I ran LDA calculations in GPAW for 13 crystals of space group P3m1, and the table collects the resulting formation energy and volume per atom. Unlike the other values, the mean atomic mass comes straight from the chemical formula.

```
crystal,mean atomic mass (u),formation energy (eV/atom),volume per atom (Å³)
TiSiC2,25,-0.09,11.2
GaInAs2,84,-0.23,24.8
AlIn5PN5,59,-0.27,15.5
Ga3AsP2,58,-0.36,20.8
GeSn2Se2S,83,-0.39,23.2
HfMoC,95,-0.47,13.5
Cd2HgSeS2,95,-0.51,25.1
Cd8SeS7,75,-0.67,24.1
TiSn4SeS9,59,-0.67,21.1
AlBPN,21,-0.91,11.2
GaAlN2,31,-1.19,10.9
AlBN2,16,-1.24,8.0
LaLuO3,72,-3.73,13.9
```

I see a general tendency for the mean atomic mass to be higher when the volume per atom is larger. It is a tendency, not a law. The rule does not hold for TiSn4SeS9 compared with HfMoC. Its volume per atom is larger (21.1 Å³ versus 13.5 Å³), but its mean atomic mass is lower (59 u versus 95 u). I found another exception in Ga3AsP2 and LaLuO3. Although Ga3AsP2 has the larger volume per atom of the two, 20.8 Å³ versus 13.9 Å³, its mean atomic mass is lower: 58 u against 72 u for LaLuO3.